# Effective electron mass, formation energy and band gap for crystals that contain oxygen

Listed here are 10 crystals that contain oxygen with their effective electron mass, formation energy and band gap. I obtained every value from PBEsol+D3(BJ) calculations run in SIESTA 5.4.2.

| crystal | electron mass (mₑ) | formation energy (eV/atom) | band gap (eV) |
|---|---|---|---|
| LaLuO3 (P2_1/m) | 1.37 | -3.744 | 3.838 |
| LuAl3O6 (R3) | 0.40 | -3.359 | 4.985 |
| Ca3AsPO8 (R3m) | 0.49 | -2.667 | 4.246 |
| Ba2MgO3 (P-3m1) | 0.52 | -2.656 | 1.951 |
| Zn2Al3InO8 (Cm) | 0.29 | -2.366 | 2.307 |
| Ca2In2O5 (Ima2) | 0.33 | -2.342 | 1.102 |
| CsCdCO3F (P-6m2) | 0.38 | -1.822 | 1.628 |
| MgCdS2O8 (Amm2) | 0.44 | -1.703 | 3.881 |
| ZnSnO3 (R32) | 0.18 | -1.646 | 1.016 |
| PH13C16O2 (P-1) | 1.57 | -0.074 | 1.008 |

I see a general tendency for the band gap to decrease as the formation energy increases. MgCdS2O8 and Ba2MgO3 go against this: MgCdS2O8 has the higher formation energy of the two (-1.703 eV/atom against -2.656 eV/atom), yet its band gap is larger (3.881 eV against 1.951 eV). The band gap is largest for LuAl3O6 and smallest for PH13C16O2. Ca3AsPO8 and Ba2MgO3 have nearly the same formation energy (-2.667 eV/atom and -2.656 eV/atom) but clearly different band gap (4.246 eV and 1.951 eV).